Using the unnamed code with PBEsol, we calculated the electron mean free path at 300 K and c-axis Drude plasma energy for 8 crystals that contain nitrogen. The table shows what came out.

| crystal | electron mean free path at 300 K (nm) | c-axis Drude plasma energy (eV) |
|---|---|---|
| HfTaVN3 (P-6) | 5.46 | 3.589 |
| NbMo2CN2 (P-6m2) | 11.31 | 3.821 |
| TiVCN (R3m) | 3.26 | 4.219 |
| ZrNbN2 (P-6m2) | 6.13 | 5.439 |
| TaMoN2 (P-6m2) | 3.18 | 5.718 |
| ScZrN2 (P4/mmm) | 11.27 | 6.585 |
| ZrHfTiN3 (P3m1) | 4.85 | 7.068 |
| ZrHfN2 (R-3m) | 5.91 | 7.698 |

In this table the electron mean free path at 300 K and the c-axis Drude plasma energy are not related in any clear way. Taking only the 4 crystals that contain zirconium, we get a mean c-axis Drude plasma energy of 6.697 eV. The other crystals give 4.337 eV. The electron mean free path at 300 K is almost identical for NbMo2CN2 and ScZrN2, 11.31 nm against 11.27 nm, yet their c-axis Drude plasma energies differ clearly, 3.821 eV against 6.585 eV.

It is worth keeping in mind that such calculations cannot tell us whether each of these crystals can be made, and a few exist only on paper.